## Properties of crystals that contain silicon: net spin moment per atom, degree of spin polarisation near the Fermi level and density of states near the Fermi level

Calculations with RPBE, performed in SIESTA 5.4.2, provide the net spin moment per atom, degree of spin polarisation near the Fermi level and density of states near the Fermi level of the 6 crystals that contain silicon shown below. Structural relaxation preceded the calculations and was carried out with PBEsol.

\begin{tabular}{lrrr}
\hline
crystal & net moment per atom (μB) & degree of spin polarisation (\%) & DOS within 0.2 eV of the Fermi level (states/eV per atom) \\
\hline
Co3PtSiS2 (R-3m) & 0.39 & 5 & 0.70 \\
MnFePdSi (F-43m) & 1.24 & 70 & 0.37 \\
Mn2CdSi (P4/mmm) & 1.16 & 40 & 0.55 \\
YMnSi (P4/nmm) & 0.62 & 45 & 0.72 \\
MnFe2Si (Heusler) & 0.75 & 98 & 0.98 \\
HfCoNiSi2 (I-4m2) & 0.14 & 6 & 0.59 \\
\hline
\end{tabular}

Across the table, the net spin moment per atom is usually larger where the degree of spin polarisation near the Fermi level is higher. Against this tendency, the net spin moment per atom of YMnSi is smaller than that of Mn2CdSi, 0.62 μB as opposed to 1.16 μB, even though YMnSi has the higher degree of spin polarisation near the Fermi level of the two (45 % as opposed to 40 %). At 1.24 μB, MnFePdSi has the largest net spin moment per atom in the table, and HfCoNiSi2, at 0.14 μB, has the smallest.